Below are 8 point defects in crystals that contain fluorine with their defect formation energy and gap between filled and empty levels. Each value was calculated in VASP with PBE.

| crystal | crystal structure | defect | defect formation energy (eV) | gap between filled and empty levels (eV) |
|---|---|---|---|---|
| CsBe2BO3F2 | R32 | Be vacancy, cell of 35 atoms | 10.00 | 0.1 |
| CsRbGeF6 | F-43m | Cs vacancy, cell of 35 atoms | 7.13 | 0.0 |
| CaZnF4 | I4_1/a | F vacancy, cell of 23 atoms | 5.35 | 0.3 |
| AlF3 | ReO3 type | F vacancy, cell of 31 atoms | 2.03 | 1.1 |
| BaZnBO3F | P-6 | O vacancy, cell of 27 atoms | 5.23 | 2.9 |
| Rb3NaMg4F12 | Im-3m | H interstitial, cell of 41 atoms | 2.71 | 3.3 |
| LiPF6 | R-3 | F vacancy, +3% biaxial strain in the (0001) plane, cell of 31 atoms | 4.88 | 1.8 |
| BaSrF4 | R-3m | Sr-on-Ba antisite, cell of 24 atoms | −0.21 | 6.3 |

- In most cases, the gap between filled and empty levels is smaller where the defect formation energy is higher. This is a tendency, not a rule.
- The trend does not hold for the O vacancy in BaZnBO3F and the F vacancy in AlF3. Defect formation energy: 5.23 eV for the O vacancy in BaZnBO3F, 2.03 eV for the F vacancy in AlF3. Gap between filled and empty levels: 2.9 eV for the O vacancy in BaZnBO3F, 1.1 eV for the F vacancy in AlF3. So the O vacancy in BaZnBO3F has the higher defect formation energy, but its gap between filled and empty levels is larger.
- The Sr-on-Ba antisite in BaSrF4 has the largest gap between filled and empty levels in the table, 6.3 eV. The Cs vacancy in CsRbGeF6 has the smallest gap between filled and empty levels, 0.0 eV.